Table of crystals that contain indium with their effective electron mass and maximum zone-centre phonon frequency without LO shift

Each row of the table belongs to one of 6 crystals that contain indium and shows its effective electron mass and maximum zone-centre phonon frequency without LO shift, as VASP calculates them with SCAN.

```
crystal,structure,electron mass (mₑ),"max. phonon at Γ, no LO shift (cm⁻¹)"
ScInN2,P-4m2,0.275,594.88
InBN2,P-4m2,0.177,893.45
ScInN2,P4/mmm,0.128,537.69
AlInAs2,P-4m2,0.077,348.85
InP,zinc blende,0.071,295.21
InAlSb2,P-4m2,0.046,309.68
```

As a rule, the maximum zone-centre phonon frequency without LO shift is higher where the effective electron mass is larger. ScInN2 (P-4m2) runs against this tendency: its effective electron mass is larger than that of InBN2 (0.275 mₑ against 0.177 mₑ), yet its maximum zone-centre phonon frequency without LO shift is lower (594.88 cm⁻¹ against 893.45 cm⁻¹). Crystals that contain nitrogen, 3 in this table, reach a mean maximum zone-centre phonon frequency without LO shift of 675.34 cm⁻¹, while the others average 317.91 cm⁻¹.